**Computed band gap and ionisation energy of films that contain silicon**

Below are the band gap and ionisation energy of 13 films that contain silicon. All values were calculated at the RPBE level with VASP. These values refer to structures relaxed beforehand with PBE.

| crystal | crystal structure | film | band gap (eV) | ionisation energy (eV) |
|---|---|---|---|---|
| SiO2(110) | rutile | 9.0 Å | 3.4 | 7.606 |
| TiSiO4(110) | I4_1md | 4.4 Å | 3.3 | 7.910 |
| SiGeO4(100) | Cmmm | 15.3 Å | 2.6 | 7.821 |
| BeSiN2(110) | I-42d | 7.2 Å | 2.3 | 5.915 |
| Si3Ge(010) | P2_1/m | 5.8 Å, H-capped | 2.1 | 5.123 |
| Si3GeSn2(100) | Imm2 | 4.2 Å, H-capped | 1.4 | 4.783 |
| SiGe(110) | zinc blende | 7.9 Å, H-capped | 1.3 | 4.587 |
| Si5Ge(100) | I-4m2 | 7.8 Å, H-capped | 1.3 | 4.686 |
| Si3N4(0001) | P6_3/m | 4.4 Å | 1.3 | 5.724 |
| SiGe5(11-20) | P3m1 | 8.1 Å, H-capped | 1.1 | 4.471 |
| HfSiO4(110) | F-43m | 8.7 Å | 0.7 | 5.802 |
| Si2GeC(100) | Pmn2_1 | 8.6 Å | 0.4 | 4.667 |
| SiGe2C3(010) | Cm | 9.6 Å | 0.2 | 4.517 |

Crystals with a higher ionisation energy tend to have a larger band gap as well, although the trend is not strict. This does not hold for HfSiO4(110) and Si3GeSn2(100). Although the ionisation energy of HfSiO4(110) is higher (5.802 eV compared with 4.783 eV), its band gap is smaller (0.7 eV compared with 1.4 eV). BeSiN2(110) and HfSiO4(110) have nearly the same ionisation energy (5.915 eV and 5.802 eV), but clearly different band gaps (2.3 eV and 0.7 eV). The largest band gap in the table belongs to SiO2(110) (3.4 eV), and the smallest to SiGe2C3(010) (0.2 eV). Averaged over the 4 crystals that contain oxygen, the band gap is 2.5 eV. For the rest of the table the mean is 1.3 eV.